**Crystals that contain sulfur, calculated density of states near the Fermi level and maximum atomic spin moment**

The density of states near the Fermi level and maximum atomic spin moment shown here for 9 crystals that contain sulfur are calculated values. Quantum ESPRESSO was used, with PBE as the method.

| crystal | structure | DOS within 0.2 eV of the Fermi level (states/eV per atom) | max. spin moment of an atom (μB) |
|---|---|---|---|
| TiNbS4 | P-4m2 | 0.670 | 0.45 |
| Mn2TeS | R3m | 0.504 | 4.17 |
| Cr2CuS4 | C2/m | 0.487 | 1.19 |
| Mn3TeS2 | P3m1 | 0.441 | 4.16 |
| VCrS2O2 | Cmmm | 0.433 | 2.13 |
| FeCo2S4 | C2/m | 0.419 | 1.71 |
| VZnSO2 | P4/mmm | 0.311 | 0.56 |
| MnS2 | Pnnm | 0.298 | 1.25 |
| MgVSO2 | P4/mmm | 0.259 | 0.78 |

Of all crystals in the table, MgVSO2 has the lowest density of states near the Fermi level (0.259 states/eV per atom) and TiNbS4 the highest (0.670 states/eV per atom). No clear relation between maximum atomic spin moment and density of states near the Fermi level is seen in this table. The mean density of states near the Fermi level is 0.334 states/eV per atom for the 3 crystals that contain vanadium and 0.470 states/eV per atom for all others.